# Maximum zone-centre phonon frequency without LO shift, transverse speed of sound and minimum optical phonon frequency in crystals of space group Amm2

The table below lists the maximum zone-centre phonon frequency without LO shift, transverse speed of sound and minimum optical phonon frequency of 9 crystals of space group Amm2. I calculated all values with PET-OMat-S in UPET 0.3.1.

```
crystal,"max. phonon at Γ, no LO shift (cm⁻¹)",transverse speed of sound (km/s),min. optical phonon at Γ (cm⁻¹)
Si7C,629,5.1,85.84
Ta2MoCN2,735,3.7,166.08
NbCo4Ir2W,264,3.1,98.42
Co4Ir2WMo,259,3.1,100.16
Fe2Ni2Pd3Pt,229,2.5,79.04
ZrNbIr2,198,2.3,89.39
Pd5PtSi3,367,2.3,63.81
Zn2Cd2TeSeS2,253,2.0,40.95
CuAg3Au2Sn2,151,1.0,35.13
```

The transverse speeds of sound range from 1.0 km/s for CuAg3Au2Sn2 up to 5.1 km/s for Si7C. Crystals with a higher transverse speed of sound mostly turn out to have a higher maximum zone-centre phonon frequency without LO shift as well. The tendency does not hold for Co4Ir2WMo compared with Pd5PtSi3. Although the transverse speed of sound of Co4Ir2WMo is higher (3.1 km/s against 2.3 km/s), its maximum zone-centre phonon frequency without LO shift, 259 cm⁻¹, is lower than the 367 cm⁻¹ of Pd5PtSi3.